# Maximum atomic spin moments for a set of crystals that contain titanium

Calculations with revTPSS, carried out in VASP, provide the maximum atomic spin moments of the 12 crystals that contain titanium listed in the table below. The crystal structures used in these calculations had previously been relaxed with PBE. It should be kept in mind that the mean atomic mass follows from the formula and is therefore not an outcome of the calculations.

| crystal | structure | max. spin moment of an atom (μB) | mean atomic mass (u) |
|---|---|---|---|
| TiFeO3 | R3c | 3.64 | 30 |
| TiMnP2 | P-3m1 | 2.54 | 41 |
| TiCr2Mo3N6 | P-31m | 1.46 | 44 |
| TiVO4 | Cm | 1.00 | 27 |
| TiNbVN3 | Imm2 | 1.00 | 39 |
| TiVO4 | Imm2 | 0.98 | 27 |
| TiVO4 | P2_1/m | 0.93 | 27 |
| Ti3VO8 | Immm | 0.90 | 27 |
| TiNbO4 | P2_1/c | 0.44 | 34 |
| HfTi2NbO8 | Pm | 0.30 | 41 |
| HfTi2TaO8 | Pmmm | 0.29 | 49 |
| Ti3NbO8 | C2/m | 0.21 | 30 |

Of the crystals in the table, TiFeO3 has the largest maximum atomic spin moment (3.64 μB) and Ti3NbO8 the smallest (0.21 μB). The maximum atomic spin moment does not appear to follow the mean atomic mass in any consistent way across this set of crystals. The mean maximum atomic spin moment is 0.49 μB for the 4 crystals that contain niobium and 1.47 μB for those that do not.